### Crystals that contain thallium and their calculated longitudinal speed of sound, mean nearest-neighbour distance and bulk modulus

Below are calculated values of the longitudinal speed of sound, mean nearest-neighbour distance and bulk modulus for 17 crystals that contain thallium, obtained with PET-MAD-S 1.6 in UPET. The mean atomic mass needs no calculation, as it follows from the formula alone.

| crystal | structure | mean atomic mass (u) | longitudinal speed of sound (km/s) | mean nearest-neighbour distance (Å) | bulk modulus (GPa) |
|---|---|---|---|---|---|
| CsTiTlCl6 | P3m1 | 66.4 | 2.288 | 2.5810 | 12 |
| CsTlCl2 | P-3m1 | 102.0 | 2.405 | 3.3086 | 17 |
| TlI | CsCl type | 165.6 | 2.030 | 3.6866 | 18 |
| KTlCl2 | P-3m1 | 78.6 | 2.829 | 3.1657 | 19 |
| Tl2BrCl | P4/mmm | 131.0 | 2.176 | 3.3766 | 23 |
| Na8Tl2Br2ClF7 | Pm | 46.0 | 3.286 | 2.4281 | 26 |
| GaInTl2Se4 | I-42m | 113.6 | 2.562 | 2.6932 | 28 |
| Tl5CuSe8 | P-42m | 122.7 | 2.651 | 2.5864 | 29 |
| Li3TlTe2Se | P4/mmm | 79.9 | 3.283 | 2.8716 | 30 |
| KTiTlF6 | P3m1 | 45.0 | 3.352 | 2.0905 | 35 |
| Mg10Al3Tl | Cm | 37.7 | 5.171 | 2.8731 | 46 |
| TlSiP | R3m | 87.8 | 4.259 | 2.4427 | 64 |
| Y6Tl2SiC | Fm-3m | 98.2 | 4.575 | 2.6954 | 69 |
| AlTlCu2SeS3 | P1 | 66.7 | 4.472 | 2.3376 | 70 |
| RbMg2TlF6 | P4/mmm | 45.2 | 4.886 | 2.1992 | 72 |
| AlGaTlP3 | Imm2 | 65.7 | 5.098 | 2.4146 | 73 |
| TlPt5Pb | P4/mmm | 198.1 | 3.303 | 2.8084 | 145 |

Mg10Al3Tl stands out with the highest longitudinal speed of sound, 5.171 km/s, whereas the lowest value, 2.030 km/s, is found for TlI. On the whole, crystals with a higher longitudinal speed of sound also tend to have a higher bulk modulus, although the trend is not without exceptions. Mg10Al3Tl and TlPt5Pb run against this tendency. Although the longitudinal speed of sound of Mg10Al3Tl is higher, 5.171 km/s as against 3.303 km/s, its bulk modulus (46 GPa) is lower than that of TlPt5Pb (145 GPa). Although the longitudinal speed of sound is almost identical for Li3TlTe2Se (3.283 km/s) and TlPt5Pb (3.303 km/s), the bulk modulus is 30 GPa for the former and 145 GPa for the latter. For the 3 crystals that contain aluminium, the mean longitudinal speed of sound comes to 4.914 km/s, and for the rest it comes to 3.135 km/s.